# Table of formation energy, elastic constant C12 and shear modulus for crystals that contain silicon

I used UPET with PET-OMat-S to calculate the formation energy, elastic constant C12 and shear modulus of 15 crystals that contain silicon, and the table lists the results.

| crystal | formation energy (eV/atom) | C12 (GPa) | shear modulus (GPa) |
|---|---|---|---|
| Si3Sn2C (P3m1) | 0.363 | 43.3 | 41 |
| TaSi2Ge2C (P3m1) | 0.303 | 98.1 | 24 |
| TaSiC2 (P-6m2) | 0.289 | 253.3 | 42 |
| SiGe2Pb (R3m) | 0.238 | 30.5 | 23 |
| Mn2CdSi (P4/mmm) | -0.034 | 67.9 | 28 |
| SrAlCdSi2 (P3m1) | -0.118 | 31.3 | 16 |
| TaNbSi2 (P4/mmm) | -0.136 | 171.9 | 42 |
| TiPdSi4 (R-3m) | -0.304 | 85.8 | 51 |
| NbCrWSi6 (I4mm) | -0.359 | 133.6 | 142 |
| CoNi2RuSi8 (P4mm) | -0.378 | 105.5 | 45 |
| Co2Ni3Si10 (R-3m) | -0.416 | 118.2 | 49 |
| Ir2RuSi6 (I4/mmm) | -0.435 | 129.1 | 46 |
| CrCo3Si4 (R3) | -0.469 | 116.2 | 102 |
| CoNi3Si2 (P-3m1) | -0.473 | 223.3 | 64 |
| TaV2SiC2 (P3m1) | -0.552 | 122.1 | 135 |

Crystals with a higher shear modulus mostly have a lower formation energy. Compared with SrAlCdSi2, Si3Sn2C has a higher shear modulus, 41 GPa against 16 GPa. Its formation energy, however, is higher: 0.363 eV/atom for Si3Sn2C and -0.118 eV/atom for SrAlCdSi2. Another case I found runs against the trend as well. For NbCrWSi6 the shear modulus is 142 GPa and for Ir2RuSi6 it is 46 GPa, so NbCrWSi6 has the higher shear modulus. Even so, the formation energy of NbCrWSi6, -0.359 eV/atom, is higher than that of Ir2RuSi6, -0.435 eV/atom. At 0.363 eV/atom, the formation energy of Si3Sn2C is the highest in the set. The lowest formation energy belongs to TaV2SiC2, with -0.552 eV/atom. Calculations of this kind do not show whether all of these crystals can be made, and some of them exist only on paper.